How films that contain lithium compare in minimum direct gap, electron affinity and ionisation energy

GPAW 26.7.0 calculations at the rSCAN level supplied the minimum direct gap, electron affinity and ionisation energy of the 6 films that contain lithium collected here. The structures themselves come from an earlier relaxation with PBEsol.

```
crystal	crystal structure	film	minimum direct gap (eV)	electron affinity (eV)	ionisation energy (eV)
LiGaS2(10-10)	P-3m1	18.3 Å	1.8	4.97	6.67
LiSbBr2F2(100)	Pmn2_1	7.8 Å	3.5	3.48	7.00
LiAlO2(001)	P4_12_12	9.4 Å	4.5	2.20	6.68
BaLiTeF(100)	P4/nmm	8.9 Å	2.4	1.71	4.10
LiH(110)	rock salt	4.2 Å	3.3	1.24	4.22
LiCl(110)	rock salt	16.1 Å	5.8	1.21	7.06
```

- Across the table, minimum direct gaps run from 1.8 eV for LiGaS2(10-10) to 5.8 eV for LiCl(110).
- As a rule, though not without exceptions, the minimum direct gap is larger where the ionisation energy is higher.
- One pair that goes against it is LiGaS2(10-10) and BaLiTeF(100). Although LiGaS2(10-10) has the higher ionisation energy, 6.67 eV compared with 4.10 eV, its minimum direct gap of 1.8 eV is smaller than the 2.4 eV of BaLiTeF(100).
- Compare LiSbBr2F2(100) and LiCl(110): nearly equal in ionisation energy (7.00 eV and 7.06 eV), they differ clearly in minimum direct gap (3.5 eV and 5.8 eV).